**Crystals of space group Pm-3n: volume per atom, density and band gap**

The following 6 crystals of space group Pm-3n were calculated with PBE, using the unnamed code. For each crystal the table shows the volume per atom, density and band gap. Keep in mind that PBE usually gives band gaps smaller than the measured values. The volumes here come from PBE, which usually gives them slightly larger than measured. The densities are therefore slightly too low.

```
crystal  volume per atom (Å³)  density (g/cm³)  band gap (eV)
Zr3Nb                    21.7              7.0           0.00
Nb3Sn                    18.8              8.8           0.00
B3As                      9.8              4.6           0.00
GaN                      14.4              4.8           1.50
AlN                      12.9              2.6           2.64
BN                        7.3              2.8           4.55
```

Crystals with a higher density mostly have a smaller band gap, though this is a tendency and not a strict rule. Compare GaN with B3As. Although GaN has the higher density (4.8 g/cm³ versus 4.6 g/cm³), its band gap of 1.50 eV is larger than the 0.00 eV of B3As.

Down the group, the band gap falls steadily: BN 4.55 eV, AlN 2.64 eV, GaN 1.50 eV. The mean band gap is 2.90 eV for the 3 crystals that contain nitrogen and 0.00 eV for all others.